We consider 10 crystals of space group P-43m that contain carbon. Their Young's modulus and lattice parameter a were calculated at the r2SCAN level with the unnamed code and are listed in the table.

| crystal | Young's modulus (GPa) | a (Å) |
|---|---|---|
| GePb4C3 | 94.33 | 5.583 |
| Ge7C | 146.85 | 5.407 |
| GeSn4C3 | 158.13 | 5.327 |
| Si7C | 197.50 | 5.172 |
| Nb4GeC3 | 42.06 | 5.070 |
| Ta4GeC3 | 75.04 | 5.053 |
| SiSn3C4 | 265.22 | 4.868 |
| MgBe7C4 | 343.57 | 4.492 |
| Ge3C5 | 450.13 | 4.334 |
| GeC7 | 743.95 | 3.851 |

The lattice parameter a and the Young's modulus broadly move in opposite directions: a larger lattice parameter a usually goes with a lower Young's modulus. Ge7C runs against this trend. Its lattice parameter a is larger than that of Nb4GeC3 (5.407 Å against 5.070 Å), yet its Young's modulus is higher (146.85 GPa against 42.06 GPa). The values of the Young's modulus span a range between Nb4GeC3, at 42.06 GPa, and GeC7, at 743.95 GPa.